Using UPET 0.3.1 at the PET-OMat-S level, we obtain the distance to the site's neighbours and change in volume per atom of 10 point defects in crystals that contain sodium, listed in the table.

| crystal | crystal structure | defect | mean distance to neighbours (Å) | change in volume (%) |
|---|---|---|---|---|
| NaLiC2 | Imm2 | Ca-doped, cell of 32 atoms | 2.49 | 3.187 |
| NaLuS2 | R-3m | As-doped, cell of 28 atoms | 2.83 | 1.401 |
| NaScCl4 | Pbcn | Br-doped, cell of 24 atoms | 2.57 | 1.273 |
| NaSn2BiO6 | R3 | In-doped, cell of 30 atoms | 2.20 | 0.953 |
| KNa3Al2In2 | P-4m2 | Tl-doped, cell of 32 atoms | 3.27 | 0.515 |
| NaHO | P2_1/m | 12.5% F, +0.75% biaxial strain in the (010) plane | 1.65 | −0.414 |
| BaNa4S2I2 | P4/mmm | 12.5% Te | 3.55 | −0.623 |
| Na2PS3 | C2/m | Ca-doped, cell of 36 atoms | 2.90 | −0.930 |
| Na2Se | antifluorite | Cd-doped, cell of 48 atoms | 2.80 | −1.019 |
| NaF | rock salt | Li-doped, cell of 32 atoms | 2.22 | −1.980 |

The change in volume per atom spans from −1.980 % for Li-doped NaF to 3.187 % for Ca-doped NaLiC2. The distance to the site's neighbours does not follow the change in volume per atom in any clear way across these crystals.